Net spin moment per atom, density of states near the Fermi level and degree of spin polarisation near the Fermi level for crystals that contain iron

This table holds net spin moment per atom, density of states near the Fermi level and degree of spin polarisation near the Fermi level of 10 crystals that contain iron. None of it is measured. I calculated everything with vdW-DF2 in SIESTA. Before computing the values, I relaxed the structures with PBEsol.

| crystal | structure | net moment per atom (μB) | DOS within 0.2 eV of the Fermi level (states/eV per atom) | degree of spin polarisation (%) |
|---|---|---|---|---|
| FeCo2Ni4Au | Pmm2 | 1.02 | 0.950 | 69 |
| Fe3Si | Fm-3m | 1.25 | 0.683 | 14 |
| MnFe2Co5Pt2 | P4mm | 1.70 | 0.904 | 21 |
| MnFe2NiPt2 | P4/mmm | 1.76 | 0.796 | 48 |
| FeNi3 | P4/mmm | 1.09 | 1.129 | 70 |
| ZnFeCo2Ni4 | Pmm2 | 0.97 | 0.808 | 57 |
| MnFe2Ni5Pt2 | P4mm | 1.22 | 1.176 | 44 |
| FeCo3 | P4/mmm | 1.81 | 1.011 | 65 |
| FePd3 | P4/mmm | 0.97 | 0.697 | 47 |
| MnFe3NiPt | Pm | 1.57 | 1.174 | 13 |

In this table the degree of spin polarisation near the Fermi level does not follow the net spin moment per atom in any clear way.